## Computed values for crystals of space group F-43m: Debye temperature and longitudinal speed of sound

The following table gives calculated values for 18 crystals of space group F-43m: the Debye temperature and longitudinal speed of sound, obtained with MACE-MPA-0 in MACE.

```
crystal     elastic Debye temperature (K)  longitudinal speed of sound (km/s)
MgAl4CdO8                          637.31                               7.991
InMo4Se8                           262.72                               4.214
MnAlFeNi                           490.19                               6.161
KSrNbSbO6                          474.08                               5.928
AlMo4Se8                           288.78                               4.530
AlCoCuRh                           407.24                               5.655
MgGa4CdO8                          490.85                               6.466
AlCoCuRu                           414.04                               5.729
MgCr4CdSe8                         242.03                               4.275
CsRbPtCl6                          133.65                               2.205
LiMgPtSn                           261.20                               3.923
MgAl4CdS8                          407.77                               6.456
KBaNbPbO6                          455.03                               5.934
Cr4AlAuS8                          343.30                               5.474
MgTaZnRe                           267.78                               4.347
MgIn4CdO8                          395.64                               5.566
Al4CoCuO8                          655.82                               8.010
NbCo4W                             395.11                               5.548
```

- No crystal in the table has a longitudinal speed of sound above that of Al4CoCuO8, which is 8.010 km/s, and none has one below that of CsRbPtCl6, which is 2.205 km/s.
- On the whole, the longitudinal speed of sound and the Debye temperature rise together: where the longitudinal speed of sound is higher, the Debye temperature is mostly higher too.
- The trend does not hold for MgAl4CdS8 and KSrNbSbO6. Although MgAl4CdS8 has the higher longitudinal speed of sound, 6.456 km/s compared with 5.928 km/s, its Debye temperature of 407.77 K is lower than that of KSrNbSbO6, 474.08 K.
- The 6 crystals that contain oxygen have a mean longitudinal speed of sound of 6.649 km/s. For the others, the mean is 4.876 km/s.